## Results for crystals of space group P4/nmm that contain fluorine: band gap and lattice parameter a

The following table holds calculated values of the band gap and lattice parameter a for 20 crystals of space group P4/nmm that contain fluorine. The calculations were done with r2SCAN in the unnamed code.

| crystal | band gap (eV) | a (Å) |
|---|---|---|
| CaMnPF | 0.00 | 3.933 |
| LaOF | 4.74 | 3.982 |
| MnPbPF | 0.00 | 4.017 |
| SrCuSeF | 1.75 | 4.050 |
| SrMnPF | 0.00 | 4.082 |
| CaCdPF | 1.64 | 4.105 |
| PbClF | 3.90 | 4.108 |
| PbIF | 2.43 | 4.217 |
| SrCdPF | 1.71 | 4.219 |
| CaZnBiF | 0.48 | 4.223 |
| BaAlGeF | 0.00 | 4.234 |
| BaZnAsF | 0.59 | 4.235 |
| SrCuTeF | 1.85 | 4.240 |
| BaCdPF | 1.45 | 4.347 |
| BaAgSeF | 1.75 | 4.355 |
| CaCdBiF | 0.64 | 4.384 |
| CaMgBiF | 1.07 | 4.391 |
| CaHgBiF | 0.00 | 4.400 |
| BaIF | 4.53 | 4.671 |
| BaCdBiF | 0.49 | 4.683 |

No clear relation between the lattice parameter a and the band gap can be seen in this table. When one element is exchanged for heavier members of the same group, as in CaCdPF 1.64 eV, SrCdPF 1.71 eV, BaCdPF 1.45 eV, the band gap does not rise or fall throughout.